The table that follows gives calculated values of change in volume per atom, substitution energy and gap between filled and empty levels for 9 tellurium-doped crystals. All calculations were run in the unnamed code with r2SCAN+D3(BJ).

| crystal | crystal structure | defect | change in volume (%) | substitution energy (eV) | gap between filled and empty levels (eV) |
|---|---|---|---|---|---|
| Bi4Se3 | R-3m | Te-doped, cell of 28 atoms | 1.30 | 0.27 | 0.00 |
| K3I2Cl | P-3m1 | Te-doped, cell of 24 atoms | 0.14 | 2.88 | 0.00 |
| In2S3 | R-3c | Te-doped, cell of 40 atoms | 1.60 | 3.56 | 0.00 |
| WSeS | P-6m2 | Te-doped, cell of 48 atoms | 0.90 | 1.04 | 0.78 |
| SnSeS | P2/m | Te-doped, cell of 24 atoms | 2.00 | 0.62 | 0.86 |
| W2Se3S | P3m1 | Te-doped, cell of 24 atoms | 1.73 | 0.95 | 0.96 |
| SiS2 | CdI2 type | Te-doped, cell of 72 atoms | 1.60 | 1.75 | 1.31 |
| GaS | R-3m | Te-doped, cell of 52 atoms | 1.97 | 1.14 | 1.99 |
| ZnS | R3m | Te-doped, cell of 30 atoms | 2.66 | 1.45 | 2.40 |

Within this set, Te-doped ZnS shows the largest change in volume per atom and Te-doped K3I2Cl the smallest. Broadly speaking, change in volume per atom and gap between filled and empty levels move together: the crystals whose change in volume per atom is larger mostly show a larger gap between filled and empty levels. The tendency is not without exceptions. Thus Te-doped In2S3 has a larger change in volume per atom than Te-doped WSeS (1.60 % against 0.90 %), yet its gap between filled and empty levels is smaller: 0.00 eV compared with 0.78 eV. Similar as they are in change in volume per atom (2.00 % for Te-doped SnSeS, 1.97 % for Te-doped GaS), these two crystals are far apart in gap between filled and empty levels (0.86 eV and 1.99 eV).

All defects considered here are neutral. Their energies are given for atoms exchanged with the pure elements.